Calculated volume per atom, band gap on the k-point mesh and formation energy for crystals that contain oxygen

For 9 crystals that contain oxygen, volume per atom, band gap on the k-point mesh and formation energy were calculated with PBE+U using VASP and are tabulated below. A gap below 0.1 eV counts as zero. Unlike the other columns, the mean atomic mass is taken from the formula.

| crystal | volume per atom (Å³) | mean atomic mass (u) | gap on the k-point mesh (eV) | formation energy (eV/atom) |
|---|---|---|---|---|
| Na2Li4V2O7 (C2) | 10.0 | 19.17 | 1.8 | −2.21 |
| K2Na2V2O5 (P2_1/c) | 16.6 | 27.82 | 0.8 | −2.00 |
| Ca4Mn6WO16 (Fmm2) | 16.2 | 34.44 | 0.8 | −2.35 |
| YCoGe2O7 (Cmme) | 11.4 | 36.83 | 0.7 | −2.35 |
| Sr2FeO3F (P4/nmm) | 14.5 | 42.58 | 2.9 | −2.91 |
| Mn4Tl2O9 (C2/m) | 13.5 | 51.50 | 0.0 | −1.59 |
| MgCrBi2O6 (R3) | 12.7 | 59.03 | 0.0 | −2.05 |
| VNiPb2O6 (C2/m) | 12.2 | 62.00 | 0.0 | −1.65 |
| EuTa2Bi2O9 (Aea2) | 14.4 | 76.84 | 0.4 | −2.83 |

A higher mean atomic mass tends to go with a smaller band gap on the k-point mesh, with some exceptions. Compared with K2Na2V2O5, Sr2FeO3F has the higher mean atomic mass (42.58 u against 27.82 u), yet its band gap on the k-point mesh of 2.9 eV is larger than the 0.8 eV of K2Na2V2O5. EuTa2Bi2O9 and Mn4Tl2O9 also depart from the tendency: the mean atomic mass of EuTa2Bi2O9 is higher (76.84 u against 51.50 u), but its band gap on the k-point mesh is larger (0.4 eV against 0.0 eV).